Density and Poisson's ratio for a set of crystals that contain carbon

For 14 crystals that contain carbon, the table gives density and Poisson's ratio as calculated with PET-OMAD-S in UPET 0.3.1.

```
crystal,structure,density (g/cm³),Poisson's ratio
Ti2SiC,Imm2,4.70,0.233
Ti4C3N,Pm-3m,5.16,0.237
Ge4SnC,I-4m2,5.74,0.323
ZrTiC2,P-6m2,6.01,0.217
GeSn4C3,Amm2,6.47,0.274
NbWSi2C4,P3m1,6.70,0.416
ZrC,rock salt,6.74,0.245
TaNb5C6,P-6m2,8.77,0.310
MgTl2C2,P-3m1,9.19,0.375
TiTa2Nb2C5,Cm,10.10,0.268
Zr2Hf3C2N3,Cm,10.94,0.227
Ta2VC3,Immm,12.06,0.267
Hf6C5,C2/m,12.71,0.210
Ta6AlSiC4,P-6m2,12.80,0.276
```

Sorting by density leaves the Poisson's ratio without any clear pattern. For NbWSi2C4, density 6.70 g/cm³ and Poisson's ratio 0.416, for ZrC, 6.74 g/cm³ and 0.245: close in density, clearly apart in Poisson's ratio. For the 4 crystals that contain tantalum, the mean density is 10.93 g/cm³. For the rest it is 7.44 g/cm³. The density ranges from 4.70 g/cm³ for Ti2SiC to 12.80 g/cm³ for Ta6AlSiC4.